This table covers 15 point defects in crystals that contain silicon. For each, it gives the distance to the site's neighbours and change in volume per atom. We calculated them with LDA in Quantum ESPRESSO.

```
crystal,crystal structure,defect,mean distance to neighbours (Å),change in volume (%)
Co2NiSi6,P-3m1,16.7% Ge,2.54,2.5
PtSi,Pnma,"25% Pd, −2% biaxial strain in the (001) plane",2.63,-0.1
MgAl2InSi2,Pmn2_1,"Sb-doped, cell of 24 atoms",2.96,3.8
TiSi2O6,C222,16.7% F,1.74,-2.8
In2Si2O7,C2/m,4.76% N,1.66,0.6
Si3N4,P6_3/m,"S-doped, cell of 28 atoms",2.13,4.7
SiO2,rutile,"Sn-doped, cell of 24 atoms",1.97,7.0
SiGe,wurtzite,12.5% In,2.54,3.3
HfTi3Si8,C222,"Mg-doped, cell of 24 atoms",2.79,1.7
ZrSiO4,I4_1/amd,25% Sc,2.20,-0.2
Si3Ge,C2/m,25% P,2.35,-1.9
Si3SnO8,Cmmm,3.12% N,1.85,0.5
Y2Si2O7,C2/m,25% Sc,2.11,-3.3
SiC,R3m,"N-doped, cell of 40 atoms",1.90,-0.5
Si2CO6,C2,"N-doped, cell of 36 atoms",1.54,1.8
```

Of all crystals here, Sn-doped SiO2 has the largest change in volume per atom, with 7.0 %. At the other end is Y2Si2O7 with 25% Sc, with −3.3 %. We find no clear link between the distance to the site's neighbours and the change in volume per atom here.